# Calculated density, Drude plasma energy and basal-plane phonon-limited resistivity at 300 K for crystals of space group P4/mmm that contain indium

Below you'll find density, Drude plasma energy and basal-plane phonon-limited resistivity at 300 K of 6 crystals of space group P4/mmm that contain indium, as calculated with PBEsol in the unnamed code. Mean atomic masses are taken from the formulas rather than calculated.

```json
[
  {"crystal": "In4NiCu", "mean atomic mass (u)": 97, "density (g/cm³)": 8.17, "Drude plasma energy (eV)": 7.44, "basal-plane phonon-limited resistivity at 300 K (μΩ cm)": 4.92},
  {"crystal": "In4NiAu", "mean atomic mass (u)": 119, "density (g/cm³)": 9.37, "Drude plasma energy (eV)": 7.05, "basal-plane phonon-limited resistivity at 300 K (μΩ cm)": 5.89},
  {"crystal": "In4NiAg", "mean atomic mass (u)": 104, "density (g/cm³)": 8.19, "Drude plasma energy (eV)": 6.94, "basal-plane phonon-limited resistivity at 300 K (μΩ cm)": 6.47},
  {"crystal": "In2Ir", "mean atomic mass (u)": 141, "density (g/cm³)": 11.68, "Drude plasma energy (eV)": 5.15, "basal-plane phonon-limited resistivity at 300 K (μΩ cm)": 11.03},
  {"crystal": "Nb3In", "mean atomic mass (u)": 98, "density (g/cm³)": 8.90, "Drude plasma energy (eV)": 4.01, "basal-plane phonon-limited resistivity at 300 K (μΩ cm)": 22.37},
  {"crystal": "Zr2TiIn", "mean atomic mass (u)": 86, "density (g/cm³)": 6.94, "Drude plasma energy (eV)": 4.22, "basal-plane phonon-limited resistivity at 300 K (μΩ cm)": 37.58}
]
```

By and large, the Drude plasma energy is lower for crystals whose basal-plane phonon-limited resistivity at 300 K is higher. Not every crystal follows the trend. For Zr2TiIn the basal-plane phonon-limited resistivity at 300 K is 37.58 μΩ cm, higher than the 22.37 μΩ cm of Nb3In, and still its Drude plasma energy (4.22 eV) is higher than that of Nb3In (4.01 eV). Of all entries, In4NiCu shows the highest Drude plasma energy, 7.44 eV, and Nb3In the lowest, 4.01 eV. With only one element changing down its group, In4NiCu 7.44 eV, In4NiAg 6.94 eV, In4NiAu 7.05 eV, the Drude plasma energy shows no single direction.